# Crystals of four elements: Young's modulus, bulk modulus, transverse speed of sound and minimum optical phonon frequency

For 12 crystals of four elements, the Young's modulus, bulk modulus, transverse speed of sound and minimum optical phonon frequency were calculated with SevenNet-l3i5, using SevenNet 0.13.0, and the results are collected in the following table.

| crystal | Young's modulus (GPa) | bulk modulus (GPa) | transverse speed of sound (km/s) | min. optical phonon at Γ (cm⁻¹) |
|---|---|---|---|---|
| RbLaHf2S6 (P4/mmm) | 91.26 | 79.5 | 2.58 | -86.8 |
| Ba2TaAlO6 (Fm-3m) | 227.92 | 163.6 | 3.50 | 131.9 |
| Ti4TaAlGa4 (C2/m) | 83.38 | 116.8 | 2.07 | 68.0 |
| Cd2Hg2SeS3 (P3m1) | 39.29 | 49.2 | 1.55 | 22.7 |
| Si3GeSn2C4 (R3m) | 174.42 | 142.0 | 3.66 | 63.9 |
| HfTiMo2Si8 (Pm) | 134.13 | 180.7 | 2.83 | 90.8 |
| Zn2GePbO6 (R3) | 159.78 | 159.8 | 2.86 | 96.1 |
| Mg2ZnCdO4 (P4mm) | 125.10 | 129.1 | 2.93 | 83.3 |
| Ta2Nb2CrN5 (C2/m) | 170.48 | 223.9 | 2.42 | 35.9 |
| RbLaSn2S6 (P4/mmm) | 59.97 | 55.0 | 2.31 | -37.6 |
| Cd4Te2SeS (P4/mmm) | 62.13 | 58.1 | 1.89 | -77.1 |
| PdPt2RuSi4 (Pm) | 109.41 | 158.5 | 2.01 | 46.7 |

A higher minimum optical phonon frequency is, for the most part, accompanied by a higher Young's modulus. One departure concerns Ti4TaAlGa4 and Ta2Nb2CrN5. With a minimum optical phonon frequency of 68.0 cm⁻¹, Ti4TaAlGa4 exceeds Ta2Nb2CrN5 (35.9 cm⁻¹), while its Young's modulus, at 83.38 GPa, is lower than that of Ta2Nb2CrN5, at 170.48 GPa. Another such case is that of Cd2Hg2SeS3 and RbLaHf2S6. The minimum optical phonon frequency of Cd2Hg2SeS3, 22.7 cm⁻¹, is higher than that of RbLaHf2S6, -86.8 cm⁻¹, whereas the Young's modulus of Cd2Hg2SeS3 (39.29 GPa) is lower than that of RbLaHf2S6 (91.26 GPa). The mean minimum optical phonon frequency is -44.7 cm⁻¹ among the 4 crystals that contain sulfur and 77.1 cm⁻¹ among those that do not. In the phonon frequencies tabulated here, a negative entry denotes an imaginary frequency, which indicates that the structure is not stable in this form.